**A table of mean nearest-neighbour distance, Fermi velocity and density of states near the Fermi level for crystals of space group P4/nmm**

Using CP2K 2026.2 with PBE, the mean nearest-neighbour distance, Fermi velocity and density of states near the Fermi level were calculated for 7 crystals of space group P4/nmm, and the table below gives the values.

```
crystal  mean nearest-neighbour distance (Å)  mean Fermi velocity (×10⁵ m/s)  DOS within 0.2 eV of the Fermi level (states/eV per atom)
AlAg                                  2.8485                             9.1                                                       0.39
PdSi                                  2.4796                             7.1                                                       0.25
InBi                                  3.1947                             6.4                                                       0.27
ZrAg                                  2.9304                             4.9                                                       0.57
NbAg                                  2.8079                             4.1                                                       0.77
TiAg                                  2.8649                             3.9                                                       0.49
TaCu                                  2.6604                             3.2                                                       0.93
```

As far as this table shows, the mean nearest-neighbour distance cannot be told from the density of states near the Fermi level. At one end of the range lies InBi, with a mean nearest-neighbour distance of 3.1947 Å. At the other lies PdSi, with 2.4796 Å.